# Minimum direct gap, ionisation energy and electron affinity for a set of films with (010) faces

This table covers 9 films with (010) faces. The columns give minimum direct gap, ionisation energy and electron affinity, calculated with PBEsol+D3 using GPAW. The crystal structures were relaxed beforehand with PBE.

| crystal | crystal structure | film | minimum direct gap (eV) | ionisation energy (eV) | electron affinity (eV) |
|---|---|---|---|---|---|
| SnSiO4(010) | Cmmm | 6.5 Å | 1.566 | 7.6 | 6.0 |
| CaMgC4(010) | Cm | 7.4 Å | 2.765 | 6.0 | 3.3 |
| Zn3CdHg2Se6(010) | Cm | 6.3 Å | 1.280 | 5.7 | 4.4 |
| AlGa3As2P2(010) | Cm | 4.0 Å | 2.042 | 5.5 | 3.6 |
| LiBC5(010) | Amm2 | 7.6 Å | 1.601 | 5.1 | 4.5 |
| GaIn2AsP2(010) | Imm2 | 8.3 Å | 0.919 | 5.1 | 4.1 |
| Ga2Te3(010) | Cc | 12.9 Å | 0.945 | 5.0 | 4.4 |
| GaIn4As5(010) | Imm2 | 10.8 Å | 0.600 | 4.8 | 4.2 |
| Sb4Te3Se3(010) | C2/m | 8.3 Å | 1.044 | 4.8 | 3.8 |

Where the minimum direct gap is larger, the ionisation energy is usually higher too. AlGa3As2P2(010) and SnSiO4(010) go against the tendency. The minimum direct gap is larger for AlGa3As2P2(010), at 2.042 eV against 1.566 eV. Its ionisation energy is still lower, at 5.5 eV against 7.6 eV. For the minimum direct gap, GaIn4As5(010) marks the low end of the table and CaMgC4(010) the high end.